The table below lists the density of states near the Fermi level, defect formation energy, maximum shift of a host atom and outward shift of the neighbours of 7 point defects in crystals that contain magnesium, all calculated with PBEsol in the unnamed code.

```
crystal      crystal structure                                                                                defect  DOS within 0.4 eV of the Fermi level (states/eV per atom)  defect formation energy (eV)  max. shift of a host atom (Å)  mean outward shift of neighbours (Å)
Mg2Co3Ni3C2              P-4m2                           Co-on-Mg antisite (next to 4 Co and 8 Ni), cell of 40 atoms                                                      0.816                          1.97                           0.17                                  -0.1
Mg6GaSb                   Pmm2                                                          Sb vacancy, cell of 31 atoms                                                      0.432                          1.30                           0.16                                  -0.1
LiMg6MnO8               P4/mmm                                   O vacancy (next to 2 Li and 4 Mg), cell of 31 atoms                                                      0.103                          5.95                           0.14                                   0.1
Li7Mg                    P-6m2                                            Li vacancy (site 3 of 3), cell of 47 atoms                                                      0.457                          0.74                           0.09                                   0.0
Mg2AlIn                   P2/m                     Al-on-Mg antisite (next to 4 Al, 2 In and 6 Mg), cell of 32 atoms                                                      0.401                          0.26                           0.08                                   0.0
LiMg7                    P-6m2  Mg vacancy (site 2 of 3), +0.5% biaxial strain in the (0001) plane, cell of 47 atoms                                                      0.411                          0.85                           0.06                                   0.0
LiMg14Sn                  Amm2                                     Li-on-Mg antisite (site 7 of 7), cell of 32 atoms                                                      0.390                         -0.21                           0.03                                   0.0
```

The outward shifts of the neighbours and densities of states near the Fermi level broadly run against each other: where the outward shift of the neighbours is larger, the density of states near the Fermi level is mostly lower. The trend does not hold for the Li vacancy in Li7Mg and the Sb vacancy in Mg6GaSb. Although the outward shift of the neighbours of the Li vacancy in Li7Mg is larger (0.0 Å compared with -0.1 Å), its density of states near the Fermi level of 0.457 states/eV per atom is higher than the 0.432 states/eV per atom of the Sb vacancy in Mg6GaSb. Only neutral defects are treated, and the energies assume that atoms are exchanged with the pure elements.